# Worked example: lattice parameter a, density and formation energy of crystals of space group P-4m2 that contain ruthenium

For this exercise, 9 crystals of space group P-4m2 that contain ruthenium were calculated with MACE-MPA-0 in MACE 0.3.16, and the table gives their lattice parameter a, density and formation energy. The mean atomic mass in the table is simply derived from the formula of each crystal.

```
crystal      mean atomic mass (u)  a (Å)  density (g/cm³)  formation energy (eV/atom)
Al2Ni2CuRu                  55.99   4.20              6.0                       −0.01
Sc2Ni3Ru3C2                 59.32   3.99              7.8                       −0.30
Mn3In2Ru3C2                 72.17   4.05              9.0                        0.01
TiCo3Ru3Mo                  77.98   3.77              9.8                       −0.10
Nb2Co3Ru3                   83.23   3.80             10.1                       −0.13
Al2CuPtRu2                  85.79   4.32              8.5                        0.17
NiPd2RuGe2                  86.31   3.72              9.7                       −0.34
TiNb3Ru8                    94.60   5.08             10.1                       −0.06
NiIrRu2Ge2                  99.72   3.65             11.8                       −0.11
```

As a rule, the formation energy and the lattice parameter a rise together here, although the rule need not hold for every pair. A case that runs against it is Mn3In2Ru3C2, whose formation energy of 0.01 eV/atom exceeds the −0.06 eV/atom of TiNb3Ru8, while its lattice parameter a of 4.05 Å is smaller than the value for TiNb3Ru8, 5.08 Å. In this set, no crystal has a lattice parameter a above that of TiNb3Ru8 (5.08 Å), and none has one below that of NiIrRu2Ge2 (3.65 Å).